### Electron affinity, minimum direct gap and ionisation energy of films with (111) faces

For 13 films with (111) faces, the table gives the electron affinity, minimum direct gap and ionisation energy as calculated with PBEsol in Quantum ESPRESSO.

```
crystal       crystal structure                               film  electron affinity (eV)  minimum direct gap (eV)  ionisation energy (eV)
Si3F(111)                     –    9 Å, H-capped, F at the surface                    5.80                     1.26                     6.6
Ge4Cl(111)                    –  13 Å, H-capped, Cl at the surface                    5.67                     0.20                     5.9
Ge3Cl(111)                    –  10 Å, H-capped, Cl at the surface                    5.60                     0.24                     5.8
Cs2SnI6(111)              Fm-3m                             13.3 Å                    5.38                     0.25                     5.6
Ag8SO3(111)                   –             11 Å, S at the surface                    4.58                     0.63                     5.2
Si3Br(111)                    –   9 Å, H-capped, Br at the surface                    4.53                     1.41                     5.3
Ag8SeO3(111)                  –            11 Å, Se at the surface                    4.45                     0.64                     5.1
Sn(111)                 diamond                    7.5 Å, H-capped                    4.36                     0.30                     4.7
Ge(111)                 diamond                    9.9 Å, H-capped                    4.05                     0.42                     4.5
Si(111)                 diamond                    9.4 Å, H-capped                    3.79                     1.76                     4.8
PbF2(111)              fluorite                              3.4 Å                    3.21                     4.32                     6.7
Ca2OsH6(111)              Fm-3m                             16.5 Å                    1.24                     2.65                     3.9
C(111)                  diamond                    6.2 Å, H-capped                    0.92                     2.92                     3.8
```

In most cases, a larger electron affinity goes together with a higher ionisation energy. The tendency does not hold for Ag8SO3(111) and PbF2(111). With 4.58 eV against 3.21 eV, Ag8SO3(111) has the larger electron affinity, yet its ionisation energy (5.2 eV) is lower than that of PbF2(111) (6.7 eV). PbF2(111) shows the highest ionisation energy in the table, at 6.7 eV, while C(111) has the lowest, at 3.8 eV.